**Distance to the site's neighbours, gap between filled and empty levels and change in volume per atom of point defects in crystals that contain sulfur**

We tabulate the distance to the site's neighbours, gap between filled and empty levels and change in volume per atom for 6 point defects in crystals that contain sulfur. Every entry was calculated. The method is SCAN+rVV10, and the program is VASP 6.6.1.

```
crystal    crystal structure                      defect  mean distance to neighbours (Å)  gap between filled and empty levels (eV)  change in volume (%)
Cu2ZnSnS4              I-42m  Lu-doped, cell of 32 atoms                             2.51                                     0.000                  0.72
TiS3                  P2_1/m  Te-doped, cell of 32 atoms                             2.38                                     0.519                  2.66
ScZrAgS4                Imma   O-doped, cell of 28 atoms                             2.25                                     0.799                 −2.50
GaS                 P6_3/mmc                       25% C                             2.20                                     0.000                 −5.88
TiS2                I4_1/amd  Sb-doped, cell of 24 atoms                             2.56                                     0.000                  3.19
AlAgS2                  P3m1                    5.56% Se                             2.48                                     2.230                  0.86
```

The change in volume per atom mostly grows with the distance to the site's neighbours. A few crystals may break this pattern. An exception: Lu-doped Cu2ZnSnS4 has a distance to the site's neighbours of 2.51 Å, above the 2.38 Å of Te-doped TiS3. Its change in volume per atom, 0.72 %, is smaller than the 2.66 % of Te-doped TiS3. Of all crystals here, Sb-doped TiS2 has the largest change in volume per atom. Its value is 3.19 %. The smallest change in volume per atom is that of GaS with 25% C, at −5.88 %.